Minimum direct gap and formation energy: crystals of three elements

This table holds calculated minimum direct gap and formation energy for 10 crystals of three elements. The method is PBEsol, and the program is GPAW. Unlike the other columns, the mean atomic mass is taken from the formula alone.

| crystal | structure | minimum direct gap (eV) | mean atomic mass (u) | formation energy (eV/atom) |
|---|---|---|---|---|
| Ti2Si3C5 | P3m1 | 1.206 | 24.0 | -0.14 |
| Hf3GeO8 | Amm2 | 2.518 | 61.3 | -2.96 |
| MgPbO2 | P4/nmm | 1.789 | 65.9 | -1.72 |
| NbCu3Se4 | I-42m | 0.343 | 74.9 | -0.31 |
| Mg3ZnS4 | P-6m2 | 1.621 | 33.3 | -1.21 |
| ZrZnO3 | R3c | 3.699 | 40.9 | -2.62 |
| InBiS3 | P2_1/m | 1.489 | 84.0 | -0.49 |
| TiCO4 | P6_3mc | 3.564 | 20.6 | -2.01 |
| NbAsO4 | Cmmm | 0.555 | 38.6 | -1.93 |
| HfZnP2 | R3m | 1.430 | 76.5 | -0.35 |

The minimum direct gap ranges from 0.343 eV for NbCu3Se4 up to 3.699 eV for ZrZnO3. Crystals with a larger minimum direct gap mostly have a lower formation energy. NbAsO4 and InBiS3 are one counterexample. The minimum direct gap of InBiS3 (1.489 eV) is larger than that of NbAsO4 (0.555 eV), but the formation energy of InBiS3 (-0.49 eV/atom) is higher than that of NbAsO4 (-1.93 eV/atom). The 5 crystals that contain oxygen have a mean minimum direct gap of 2.425 eV. The others average 1.218 eV.